### Computed band gaps for a set of crystals that contain nitrogen

We begin with a table of 6 crystals that contain nitrogen and their band gaps. The values come from calculations with MS2, carried out in GPAW 26.7.0. These calculations start from structures that had been relaxed with PBEsol, not with the method used for the values themselves. We should keep in mind that the mean atomic mass is taken from the formula. It is not a calculated result.

```
crystal               band gap (eV)  mean atomic mass (u)
Ga5Sb3N2 (C2)                   0.0                 74.19
BN (zinc blende)                5.0                 12.41
YScN2 (P4/mmm)                  0.3                 40.47
Al2GaN3 (P3m1)                  3.2                 27.62
GaN (zinc blende)               1.9                 41.87
LiZnN (half-Heusler)            0.7                 28.78
```

The band gap of BN, 5.0 eV, is the largest in the table, while that of Ga5Sb3N2, 0.0 eV, is the smallest. If we compare the mean atomic mass with the band gap, we see a general tendency for a higher mean atomic mass to come with a smaller band gap. The tendency is not without exceptions. Compare GaN with YScN2: the mean atomic mass of GaN, 41.87 u, is higher than the 40.47 u of YScN2, and yet the band gap of GaN, 1.9 eV, is larger than that of YScN2, 0.3 eV.